For this sheet I ran PBEsol calculations in VASP on 14 crystals of space group Pmma. The table gives the resulting mean nearest-neighbour distance, density and bulk modulus. The mean atomic mass is not a result of my calculations. It follows directly from the formula.

| crystal | mean nearest-neighbour distance (Å) | density (g/cm³) | mean atomic mass (u) | bulk modulus (GPa) |
|---|---|---|---|---|
| PtW | 2.734 | 20.9 | 189 | 330.20 |
| IrMo | 2.702 | 16.5 | 144 | 342.06 |
| PtMo | 2.718 | 16.2 | 146 | 306.62 |
| NbPt | 2.768 | 15.1 | 144 | 255.93 |
| VPt | 2.651 | 14.8 | 123 | 267.22 |
| Nb3W | 2.776 | 11.3 | 116 | 212.08 |
| Te | 3.101 | 6.8 | 128 | 51.54 |
| ZnCdSnO4 | 2.033 | 6.6 | 51 | 146.15 |
| Sr2SiGeO6 | 1.996 | 5.9 | 37 | 198.85 |
| LaScAl4 | 2.858 | 4.1 | 49 | 78.74 |
| SiGe | 2.383 | 3.9 | 50 | 81.54 |
| ScTi | 2.886 | 3.9 | 46 | 78.46 |
| S | 2.322 | 2.9 | 32 | 30.87 |
| SrCa | 3.975 | 2.3 | 64 | 14.76 |

- The bulk modulus is highest for IrMo, with 342.06 GPa, and lowest for SrCa, with 14.76 GPa.
- In most cases, the crystal with the higher bulk modulus also has the higher density.
- The tendency does not hold for SiGe and Te: although the bulk modulus of SiGe (81.54 GPa) is higher than that of Te (51.54 GPa), the density of SiGe (3.9 g/cm³) is lower than that of Te (6.8 g/cm³).
- Of the crystals in the table, 4 contain platinum. Their mean bulk modulus is 289.99 GPa, against 123.50 GPa for the remaining ones.